Below are 10 point defects in crystals that contain aluminium with their distance to the site's neighbours and change in volume per atom, as calculated using SevenNet 0.13.0 with SevenNet-l3i5.

| crystal | crystal structure | defect | mean distance to neighbours (Å) | change in volume (%) |
|---|---|---|---|---|
| Y3Sc2AlN6 | P3m1 | Pb-doped, cell of 36 atoms | 2.4087 | 1.70 |
| Hf5Al2C3 | R-3m | 11.1% B | 2.3403 | 0.66 |
| MgAl2O4 | Cmcm | Fe-doped, cell of 42 atoms | 2.1903 | 0.46 |
| Al4Ag3 | I4/mmm | 6.67% Au | 2.9633 | 0.29 |
| TiNbAlC | P-3m1 | Ta-doped, cell of 32 atoms | 2.1562 | 0.17 |
| Al2CoO4 | spinel | Ga-doped, cell of 56 atoms | 1.8869 | -0.15 |
| AlGaInP3 | P3m1 | Cd-doped, +1% biaxial strain in the (0001) plane, cell of 24 atoms | 2.5092 | -0.20 |
| TaNb3Al12 | Pmmm | 8.33% Ge | 2.8404 | -0.37 |
| AlGaSbAs | Pmm2 | Ge-doped, −3% biaxial strain in the (001) plane, cell of 32 atoms | 2.4703 | -0.78 |
| ZrHfAl4C5 | R3m | 20% N | 2.1008 | -2.41 |

Distance to the site's neighbours ranges from 1.8869 Å for Ga-doped Al2CoO4 up to 2.9633 Å for Al4Ag3 with 6.67% Au. In this set, knowing the distance to the site's neighbours of a crystal says little about its change in volume per atom.